## Minimum direct gap and effective hole mass of crystals of space group C2/m

Listed here are 10 crystals of space group C2/m with their minimum direct gap and effective hole mass. The values come from calculations with LDA, run in GPAW 26.7.0. Relaxed structures served as input, obtained beforehand with PBEsol. Mean atomic masses in the table come directly from the formulas, not from the calculations.

```
crystal    mean atomic mass (u)  minimum direct gap (eV)  hole mass (mₑ)
Al2O3                      20.4                      4.9             4.1
MgV2O6                     24.7                      2.6             3.3
Be3CdF8                    24.3                      5.1             2.9
Ga2Si2O7                   28.0                      3.6             1.5
RbK5Cl6                    41.1                      4.8             1.5
Si2GePbO8                  38.7                      1.3             1.4
Si3SnO8                    27.6                      3.3             1.3
Si2GeSnO8                  31.3                      2.5             1.3
Ba2BiSbO6                  70.1                      2.6             0.8
Ga2HgSe2                   99.6                      0.9             0.2
```

Between Ga2HgSe2, at 0.9 eV, and Be3CdF8, at 5.1 eV, lie all other minimum direct gaps of the table. Crystals with a larger minimum direct gap tend to have a larger effective hole mass as well. Ga2Si2O7 runs against this tendency: its minimum direct gap of 3.6 eV is larger than that of MgV2O6 (2.6 eV), yet its effective hole mass, 1.5 mₑ, is smaller than the 3.3 mₑ of MgV2O6.